Calculated Poisson's ratio, elastic constant C33 and density of crystals of space group R-3

The table lists the Poisson's ratio, elastic constant C33 and density of 8 crystals of space group R-3, calculated with SevenNet-l3i5 in SevenNet.

```json
[
  {"crystal": "Na2Pb6BiSbO12", "Poisson's ratio": 0.35, "C33 (GPa)": 147.70, "density (g/cm³)": 8.424},
  {"crystal": "ZnIn2SnO6", "Poisson's ratio": 0.32, "C33 (GPa)": 172.92, "density (g/cm³)": 6.540},
  {"crystal": "Li2NbBiO6", "Poisson's ratio": 0.27, "C33 (GPa)": 181.31, "density (g/cm³)": 5.828},
  {"crystal": "MgRuO3", "Poisson's ratio": 0.36, "C33 (GPa)": 195.73, "density (g/cm³)": 5.322},
  {"crystal": "Li2NbSbO6", "Poisson's ratio": 0.25, "C33 (GPa)": 235.94, "density (g/cm³)": 4.920},
  {"crystal": "Li2NbAsO6", "Poisson's ratio": 0.24, "C33 (GPa)": 288.82, "density (g/cm³)": 4.609},
  {"crystal": "CdPtCl6", "Poisson's ratio": 0.33, "C33 (GPa)": 48.53, "density (g/cm³)": 4.602},
  {"crystal": "CaSc2SnO6", "Poisson's ratio": 0.27, "C33 (GPa)": 199.07, "density (g/cm³)": 4.212}
]
```

- The highest elastic constant C33 belongs to Li2NbAsO6 (288.82 GPa) and the lowest to CdPtCl6 (48.53 GPa).
- Crystals with a higher elastic constant C33 mostly have a lower Poisson's ratio.
- Compare MgRuO3 with ZnIn2SnO6: the elastic constant C33 is 195.73 GPa and 172.92 GPa respectively, so MgRuO3 has the higher elastic constant C33, yet its Poisson's ratio is higher (0.36 against 0.32).
- Splitting the table, the 3 crystals that contain niobium average 235.36 GPa in elastic constant C33, while the others average 152.79 GPa.